The table lists elastic constant C44, shear modulus and minimum optical phonon frequency for 8 crystals of space group P4/mmm. All values were calculated with LDA in GPAW 26.7.0.

| crystal | C44 (GPa) | shear modulus (GPa) | min. optical phonon at Γ (cm⁻¹) |
|---|---|---|---|
| Al2CoRu | 138 | 120.6 | 185 |
| Al2CuIr | 121 | 85.2 | 122 |
| Hg2Ir | 76 | 56.6 | 70 |
| NiCu2Hg | 79 | 61.5 | 106 |
| Al2NiCu | 123 | 72.9 | 154 |
| Pb2SeS | 18 | 33.2 | 21 |
| CsPbBr2Cl | 4 | 9.9 | -46 |
| CuIr | 120 | 85.5 | 172 |

Shear modulus ranges from 9.9 GPa for CsPbBr2Cl to 120.6 GPa for Al2CoRu. Minimum optical phonon frequency and shear modulus tend to rise together. Where the minimum optical phonon frequency is higher, the shear modulus is mostly higher. Al2NiCu goes against this: its minimum optical phonon frequency is higher than that of Al2CuIr (154 cm⁻¹ against 122 cm⁻¹), yet its shear modulus is lower (72.9 GPa against 85.2 GPa).

Imaginary phonon frequencies are listed here as negative numbers. Any such entry shows that the structure is unstable in this form.